# A look at surface energy and mean nearest-neighbour distance in films with (11-20) faces

Here are 15 films with (11-20) faces, each with its surface energy and mean nearest-neighbour distance. The numbers come from calculations with PET-OMat-S, run in UPET.

| crystal | crystal structure | film | surface energy (J/m²) | mean nearest-neighbour distance (Å) |
|---|---|---|---|---|
| Zn2SeS(11-20) | P3m1 | 4.0 Å | 0.24 | 2.32 |
| ZnS(11-20) | R3m | 3.8 Å | 0.30 | 2.27 |
| GaInAs2(11-20) | P3m1 | 4.1 Å | 0.35 | 2.48 |
| MgSe(11-20) | wurtzite | 6.3 Å | 0.43 | 2.54 |
| SnGeSiC(11-20) | P3m1 | 3.7 Å | 0.72 | 2.01 |
| Y2CoAgBi2(11-20) | R3m | 9.3 Å | 0.84 | 2.74 |
| MgGeN2(11-20) | R3m | 6.4 Å | 1.16 | 1.86 |
| Cu3Au(11-20) | R-3m | 5.4 Å | 1.24 | 2.48 |
| Al3Co(11-20) | R-3m | 5.6 Å | 1.35 | 2.49 |
| Al6CoNiCu2(11-20) | P3m1 | 8.1 Å | 1.47 | 2.41 |
| TaSi2SnC2(11-20) | P3m1 | 4.7 Å | 1.68 | 2.00 |
| Zr2CS(11-20) | P6_3/mmc | 8.5 Å | 2.06 | 2.33 |
| ScAlGaN3(11-20) | P3m1 | 4.6 Å | 2.42 | 1.98 |
| Cr2AlC(11-20) | P6_3/mmc | 4.2 Å | 2.62 | 2.09 |
| MnFe2Co(11-20) | P3m1 | 7.3 Å | 2.73 | 2.39 |

In this table, the surface energy and the mean nearest-neighbour distance show no clear relation.